Calculated here with PET-OMAD-S in UPET: density and volume per atom of 10 crystals of space group Pmn2_1, one row per crystal. Unlike the other columns, the mean atomic mass was not obtained from the calculations. It follows from the formula.

| crystal | mean atomic mass (u) | density (g/cm³) | volume per atom (Å³) |
|---|---|---|---|
| AlInP2 | 50.9 | 3.7 | 22.74 |
| AlGa2SbAs2 | 73.0 | 4.9 | 24.60 |
| MgCdSn2O6 | 47.0 | 6.7 | 11.60 |
| FeNiB2 | 34.0 | 7.3 | 7.70 |
| Y2Ru2SiGe | 80.1 | 7.5 | 17.78 |
| GaNi2As | 65.5 | 8.2 | 13.23 |
| InNi2Sb | 88.5 | 9.1 | 16.12 |
| Ru2SbP | 88.7 | 9.7 | 15.27 |
| HfNbB2 | 73.3 | 10.2 | 11.90 |
| PtIrSiGe | 122.0 | 13.5 | 15.06 |

Set side by side, mean atomic mass and density mostly move in the same direction, a higher mean atomic mass going with a higher density. Compared with FeNiB2, AlInP2 has a higher mean atomic mass, 50.9 u against 34.0 u, and nevertheless a lower density, 3.7 g/cm³ against 7.3 g/cm³. Although the atoms of AlInP2 are heavier than those of FeNiB2, AlInP2 is the less dense of the two. Its volume per atom of 22.74 Å³ against 7.70 Å³ accounts for this. With almost equal mean atomic mass, 73.0 u for AlGa2SbAs2 and 73.3 u for HfNbB2, the two still end up far apart in density, at 4.9 g/cm³ and 10.2 g/cm³. Of all entries, PtIrSiGe comes out with the highest density (13.5 g/cm³) and AlInP2 with the lowest density (3.7 g/cm³).